**Computed values for crystals of three elements: bulk modulus and elastic constant C44**

For 10 crystals of three elements, the bulk modulus and elastic constant C44 were calculated with vdW-DF-cx using VASP, and the results are collected in the following table.

| crystal | structure | bulk modulus (GPa) | C44 (GPa) |
|---|---|---|---|
| LiZn2Au | Heusler | 92.6 | 67.4 |
| ScZn2Au | Heusler | 113.9 | 79.3 |
| Zn2AgAu | Heusler | 125.6 | 62.6 |
| GeSnO3 | cubic perovskite | 166.2 | 60.8 |
| ZrGeO3 | cubic perovskite | 168.4 | 45.7 |
| AlGaNi2 | Heusler | 170.3 | 112.7 |
| HfGeO3 | cubic perovskite | 180.2 | 52.8 |
| BaNbO3 | cubic perovskite | 183.5 | 77.3 |
| TiGeO3 | cubic perovskite | 193.6 | 77.5 |
| LaNbO3 | cubic perovskite | 199.3 | 8.1 |

The values of bulk modulus span the interval between LiZn2Au, at 92.6 GPa, and LaNbO3, at 199.3 GPa. The bulk modulus does not follow the elastic constant C44 in any evident way here. Of the crystals listed, 3 contain zinc. Their mean bulk modulus is 110.7 GPa, while the mean for all others is 180.2 GPa. The series TiGeO3 193.6 GPa, ZrGeO3 168.4 GPa, HfGeO3 180.2 GPa differs only in one element, taken from successive rows of the same group, and its bulk modulus changes direction along the way.